# Crystals of space group Imm2: calculated formation energy and density of states near the Fermi level

For 10 crystals of space group Imm2 I calculated the formation energy and density of states near the Fermi level with PBE, running the calculations in VASP 6.6.1. The results are in the table that follows.

```
crystal,formation energy (eV/atom),DOS within 0.2 eV of the Fermi level (states/eV per atom)
Ga3As2N,-0.22,0.035
Hf2CoNi2Si4,-0.31,0.679
BaSrSn,-0.46,1.060
Ca3Al2GaSb,-0.48,0.370
NbVAsP,-0.71,0.333
ZrHfTaNb2N5,-1.29,0.391
Hf2Ti3C2N3,-1.42,0.349
ZrTi2Nb2N5,-1.43,0.455
ZrHf2Ti2N5,-1.72,0.396
ZrHf3TiN5,-1.74,0.348
```

The density of states near the Fermi level ranges from 0.035 states/eV per atom for Ga3As2N to 1.060 states/eV per atom for BaSrSn. In this table I see no clear relation between the formation energy and the density of states near the Fermi level. If I take the 6 crystals that contain nitrogen, their densities of states near the Fermi level average 0.329 states/eV per atom. For the rest of the table the average is 0.611 states/eV per atom.